## Calculated density and volume per atom for crystals of two elements

Below are density and volume per atom of 11 crystals of two elements. None of the values is measured. They were computed in VASP with PBE. The mean atomic mass column needs no calculation. The formula alone fixes it.

```
crystal	mean atomic mass (u)	density (g/cm³)	volume per atom (Å³)
MgBr (R-3m)	52	3.01	28.73
Y2S (I4_1/amd)	70	4.35	26.68
BAs (P4_2/mnm)	43	4.82	14.76
SiSb2 (Pnnm)	91	5.77	26.04
TiIn2 (P4/mmm)	93	6.94	22.13
Cd3O (R-3m)	88	7.46	19.67
WB5 (P4/mmm)	40	7.51	8.77
IrSe4 (Cmmm)	102	7.88	21.41
WF2 (CdI2 type)	74	9.04	13.59
BiH (I4/mmm)	105	10.01	17.42
Ta2N (P-3m1)	125	15.32	13.58
```

The trend is negative. A higher density usually comes with a smaller volume per atom. IrSe4 and BAs form an exception. IrSe4 has a higher density (7.88 g/cm³ against 4.82 g/cm³). Its volume per atom is larger all the same (21.41 Å³ against 14.76 Å³). IrSe4 has the larger volume per atom. It is still the denser of the two. Its atoms are heavier on average: 102 u against 43 u for BAs. Density is mean atomic mass over volume per atom. The heavier atoms therefore account for the difference.